# Table of formation energy and minimum direct gap for crystals that contain niobium

Here we collect calculated formation energy and minimum direct gap for 10 crystals that contain niobium. The calculations used PW91 and were run in SIESTA 5.4.2. These results do not establish that every crystal listed can be made. Some exist only as computed structures.

```
crystal            formation energy (eV/atom)  minimum direct gap (eV)
LiNbO3 (R3c)                            -2.68                    3.342
LuNbO4 (P2_1)                           -3.25                    2.781
TaNbAg2O6 (R3)                          -2.03                    1.942
TaNbV2O10 (Amm2)                        -2.53                    1.582
LiNbO3 (C2/m)                           -2.63                    3.599
TaNbN2 (Imm2)                           -1.38                    0.635
Y2TaNbO8 (C2)                           -3.43                    3.814
NaNbO2 (P6_3/mmc)                       -2.36                    1.599
Li2TaNbO6 (R3)                          -2.76                    3.389
TaNbO5 (Pmc2_1)                         -2.78                    2.581
```

The formation energy is highest for TaNbN2 (-1.38 eV/atom) and lowest for Y2TaNbO8 (-3.43 eV/atom). Crystals with a higher formation energy mostly have a smaller minimum direct gap, though this is a tendency and not a strict rule. The trend does not hold for LiNbO3 (C2/m) and LuNbO4. The formation energy is -2.63 eV/atom for LiNbO3 (C2/m) and -3.25 eV/atom for LuNbO4, while the minimum direct gap is 3.599 eV and 2.781 eV respectively, so the minimum direct gap of LiNbO3 (C2/m) is larger.